# Bulk modulus, density, Poisson's ratio and shear modulus for a set of crystals of space group Pm-3m

Using UPET 0.3.1 at the PET-MAD-S 1.6 level, we obtained the bulk modulus, density, Poisson's ratio and shear modulus of 10 crystals of space group Pm-3m, as listed below.

| crystal | bulk modulus (GPa) | density (g/cm³) | Poisson's ratio | shear modulus (GPa) |
|---|---|---|---|---|
| Mg8SiGe3 | 55.99 | 2.849 | 0.173 | 46.8 |
| Ca3SnTe4 | 41.23 | 4.805 | 0.237 | 26.3 |
| Li4BrCl3 | 33.84 | 2.509 | 0.238 | 21.5 |
| Ca3SnSe4 | 53.72 | 4.346 | 0.247 | 32.6 |
| ZrIn3N4 | 185.48 | 8.096 | 0.257 | 107.7 |
| ZrHf3N4 | 225.12 | 12.054 | 0.259 | 129.1 |
| Hf3CuN4 | 272.84 | 12.208 | 0.264 | 152.8 |
| Sb | 52.81 | 6.909 | 0.290 | 25.9 |
| Cs3RbF4 | 25.14 | 4.447 | 0.295 | 11.9 |
| TlAuPd2 | 121.34 | 14.522 | 0.442 | 14.5 |

The Poisson's ratio ranges from 0.173 for Mg8SiGe3 to 0.442 for TlAuPd2. Crystals with a higher density tend to have a higher Poisson's ratio as well. For ZrIn3N4 and Cs3RbF4, the trend does not hold: the density is 8.096 g/cm³ for ZrIn3N4 and 4.447 g/cm³ for Cs3RbF4, whereas the Poisson's ratio is 0.257 and 0.295, respectively, so the Poisson's ratio of ZrIn3N4 is lower.